Here we collect 6 crystals of space group P4/mmm that contain gold and their formation energy, lattice parameter a and density. Every value was calculated with rev-vdW-DF2, using VASP 6.6.1.

\begin{tabular}{lrrr}
\hline
crystal & formation energy (eV/atom) & a (Å) & density (g/cm³) \\
\hline
AuHg2 & 0.1065 & 4.9794 & 13.378 \\
InCu2Au & -0.0413 & 4.1519 & 11.721 \\
InAuPd2 & -0.4275 & 4.1475 & 13.036 \\
InAg2Au & -0.0933 & 4.1277 & 11.907 \\
InNi2Au & -0.1163 & 4.0209 & 12.241 \\
AlAuS2 & -0.4085 & 3.6984 & 6.836 \\
\hline
\end{tabular}

AuHg2 comes out with the largest lattice parameter a, at 4.9794 Å, while AlAuS2 has the smallest lattice parameter a, at 3.6984 Å. On the whole, the lattice parameter a and the formation energy go up together: a larger lattice parameter a tends to come with a higher formation energy.

InAuPd2 and InNi2Au go the other way. Although the lattice parameter a of InAuPd2 (4.1475 Å) is larger than that of InNi2Au (4.0209 Å), the formation energy of InAuPd2 (−0.4275 eV/atom) is lower than that of InNi2Au (−0.1163 eV/atom). InAuPd2 and InAg2Au are a good example that a similar lattice parameter a does not mean a similar formation energy: 4.1475 Å and 4.1277 Å, but −0.4275 eV/atom and −0.0933 eV/atom.